**Sheets that contain sulfur compared by minimum direct gap, mean nearest-neighbour distance and layer spacing**

For 10 sheets that contain sulfur, the minimum direct gap, mean nearest-neighbour distance and layer spacing below were calculated with vdW-DF-C09 in SIESTA.

```
crystal                          form  minimum direct gap (eV)  mean nearest-neighbour distance (Å)  layer spacing (Å)
YBi2SbS6                     2 layers                    0.959                                 2.70              9.009
InS                          2 layers                    1.481                                 2.55              8.055
GaS                          2 layers                    2.172                                 2.36              7.700
MoSeS       parallel, S over a hollow                    1.060                                 2.46              6.259
ZrHf2Se3S3                   2 layers                    0.680                                 2.58              5.934
ZrSeS                        3 layers                    0.987                                 2.60              5.892
SnSeS                        2 layers                    0.697                                 2.65              5.849
Sn3Se2S4                     2 layers                    0.815                                 2.63              5.848
ZrHf2S6                      2 layers                    1.050                                 2.54              5.709
GeS                          2 layers                    1.435                                 2.45              5.220
```

YBi2SbS6 has the largest layer spacing in the table, 9.009 Å. GeS has the smallest layer spacing, 5.220 Å. Across this table, layer spacing and minimum direct gap vary without a clear connection.